Calculated density, Fermi velocity, maximum atomic spin moment and mean nearest-neighbour distance of crystals that contain silver

The entries in the table are the density, Fermi velocity, maximum atomic spin moment and mean nearest-neighbour distance of 9 crystals that contain silver, computed with PBE in SIESTA.

```
crystal            density (g/cm³)  mean Fermi velocity (×10⁵ m/s)  max. spin moment of an atom (μB)  mean nearest-neighbour distance (Å)
MnAgBr2 (R3m)                 5.29                             2.0                              4.09                               2.5641
FeAgSeO (R3m)                 6.89                             2.1                              3.50                               2.3559
CoAgBr2 (R3m)                 5.40                             1.5                              1.88                               2.4783
CoAg3 (P-6m2)                 9.74                             4.3                              1.85                               2.7729
CoAg3 (R-3m)                  9.69                             4.3                              1.83                               2.7732
CoCu2Ag (P2/m)                9.15                             2.9                              1.64                               2.6233
AlCoAg (R3m)                  7.32                             3.1                              1.21                               2.5528
Ni2CuAg (Heusler)             9.26                             1.9                              0.20                               2.5625
CuAgPtIr (P3m1)              15.41                             2.9                              0.05                               2.7194
```

If we separate the 5 crystals that contain cobalt from the others, their mean Fermi velocity is 3.2 ×10⁵ m/s against 2.2 ×10⁵ m/s. On the whole, the mean nearest-neighbour distance is larger where the Fermi velocity is higher. FeAgSeO and Ni2CuAg show that the rule can fail. The Fermi velocity is higher for FeAgSeO (2.1 ×10⁵ m/s) than for Ni2CuAg (1.9 ×10⁵ m/s), whereas the mean nearest-neighbour distance is smaller for FeAgSeO (2.3559 Å) than for Ni2CuAg (2.5625 Å). A further exception is found for AlCoAg and MnAgBr2. The Fermi velocity of AlCoAg is higher (3.1 ×10⁵ m/s against 2.0 ×10⁵ m/s), yet its mean nearest-neighbour distance is smaller (2.5528 Å against 2.5641 Å).